None of the numbers in this table were measured. They are the electronic permittivity and band gap of 14 crystals that contain lutetium, computed with PBEsol in VASP.

| crystal | electronic relative permittivity | band gap (eV) |
|---|---|---|
| LuYF6 (Fm-3m) | 2.008 | 6.42 |
| LuF3 (ReO3 type) | 2.031 | 6.10 |
| LuH3O3 (P6_3) | 3.533 | 3.78 |
| LuTaO4 (I4_1/amd) | 3.991 | 4.23 |
| LuYV2O8 (I-4m2) | 4.409 | 2.88 |
| BaNa3LuSe4 (P-43m) | 4.411 | 2.28 |
| LaLuAl2O6 (I-42m) | 4.433 | 3.77 |
| LuNbSi2O8 (I-4m2) | 4.463 | 2.84 |
| LuScO3 (P2_1/m) | 4.636 | 3.89 |
| La2LuAlO6 (C2/m) | 4.838 | 3.77 |
| LuGaO3 (R3m) | 5.078 | 1.33 |
| LuNbO4 (P2/c) | 5.134 | 3.34 |
| Lu2InSbO6 (R3) | 5.385 | 2.19 |
| Lu2Ti2O7 (Fd-3m) | 6.125 | 2.52 |

- No crystal here exceeds Lu2Ti2O7 in electronic permittivity, which reaches 6.125, and none falls below LuYF6, at 2.008.
- On the whole, the band gap and the electronic permittivity move in opposite directions: where the band gap is larger, the electronic permittivity is usually lower.
- One exception is LuScO3. Its band gap of 3.89 eV is larger than the 2.88 eV of LuYV2O8, but its electronic permittivity, at 4.636, is higher than that of LuYV2O8, at 4.409.
- Likewise, when La2LuAlO6 is compared with BaNa3LuSe4, the band gap is larger for La2LuAlO6 (3.77 eV, against 2.28 eV for BaNa3LuSe4), but the electronic permittivity of La2LuAlO6 is higher than that of BaNa3LuSe4, with 4.838 against 4.411.
- On average, the electronic permittivity is 4.730 for the 11 crystals that contain oxygen and 2.817 for the remaining ones.